The table covers 15 films that contain nickel. Each row gives mean nearest-neighbour distance and electron affinity as calculated with PBEsol, using the unnamed plane-wave code.

```
crystal          crystal structure                    film  mean nearest-neighbour distance (Å)  electron affinity (eV)
NiWO4(001)                    P2/c                   4.9 Å                                 1.80                    6.33
NiMoO4(110)                   Cmcm                   4.7 Å                                 1.84                    6.25
BaNiO3(11-20)               P6_3mc                   8.4 Å                                 2.00                    4.31
LaNiBi(110)           half-Heusler                   4.7 Å                                 2.50                    2.68
CsNiCl3(11-20)            P6_3/mmc                   7.1 Å                                 2.55                    4.31
TiNiGe(110)           half-Heusler                   7.9 Å                                 2.36                    4.10
NiP2(001)                     Pa-3                   5.4 Å                                 2.13                    4.80
SrNiO3(10-10)               P6_3mc                   4.6 Å                                 1.99                    2.92
TiNiO3(0001)                   R-3                   9.0 Å                                 1.87                    6.41
Y2ZnNiO6(11-20)                R-3                   5.4 Å                                 1.93                    5.77
Ti2Ni2SiGe(110)                  –  8 Å, Si at the surface                                 2.34                    4.04
MgNiO3(0001)                   R-3                  13.5 Å                                 1.88                    6.39
MnNiF6(11-20)                  R-3                  12.4 Å                                 1.81                    7.92
BaNiF6(11-20)                 R-3m                  11.0 Å                                 1.90                    7.24
HfNiGe(110)           half-Heusler                  12.3 Å                                 2.46                    4.08
```

The mean nearest-neighbour distance and the electron affinity mostly run against each other. A larger mean nearest-neighbour distance usually comes with a smaller electron affinity. Against this tendency, CsNiCl3(11-20) has a larger mean nearest-neighbour distance than SrNiO3(10-10) (2.55 Å against 1.99 Å) and yet a larger electron affinity (4.31 eV against 2.92 eV). Of all the crystals here, MnNiF6(11-20) comes out with the largest electron affinity (7.92 eV), while LaNiBi(110) has the smallest (2.68 eV). The crystals that contain germanium (3 of them) have a mean electron affinity of 4.07 eV, the others one of 5.44 eV.